Surface energy, band gap and electron affinity of films that contain tellurium

The surface energy, band gap and electron affinity in the following table were computed in Quantum ESPRESSO with PBEsol, for 12 films that contain tellurium.

```
crystal            crystal structure    film  surface energy (J/m²)  band gap (eV)  electron affinity (eV)
MgZn2CdTe4(010)                   Cm   4.4 Å                    0.3          2.366                   3.127
BaHfTe3(100)                    Pnma   8.0 Å                    0.4          0.937                   4.507
MgCdTe2(11-20)                  P3m1   6.9 Å                    0.3          2.172                   3.454
Pb4TeSe2S(100)                I4/mmm   9.2 Å                    0.3          0.342                   3.872
Pb4Te2SeS(010)                  C2/m   4.4 Å                    0.3          1.331                   3.427
Zn4Te2SeS(11-20)                P3m1   6.1 Å                    0.3          2.185                   3.434
Pb3TeSeS(110)                   I4mm   9.3 Å                    0.2          0.655                   3.777
ZnSnTe3(11-20)                   R3m   4.2 Å                    0.2          0.871                   4.071
CdHg2Te3(010)                   Imm2   6.9 Å                    0.2          1.005                   4.085
MgCd3Te2S2(11-20)                R3m  10.8 Å                    0.3          1.280                   4.160
Zn2TeS(11-20)                    R3m   8.1 Å                    0.3          1.863                   3.618
Ge2SnTe2Se(010)                   Cm   8.3 Å                    0.3          0.295                   4.227
```

Looking down the columns, the crystals with the larger band gap usually have the smaller electron affinity. Compare MgCd3Te2S2(11-20) and Pb3TeSeS(110): the band gap is larger for MgCd3Te2S2(11-20) (1.280 eV, against 0.655 eV), but the electron affinity is larger (4.160 eV, against 3.777 eV).

Of BaHfTe3(100) and Pb4TeSe2S(100), BaHfTe3(100) has the larger band gap, 0.937 eV to 0.342 eV, and still its electron affinity (4.507 eV) is larger than that of Pb4TeSe2S(100) (3.872 eV). So this pair breaks the tendency too. The 3 crystals that contain magnesium have a mean band gap of 1.939 eV, the others one of 1.054 eV.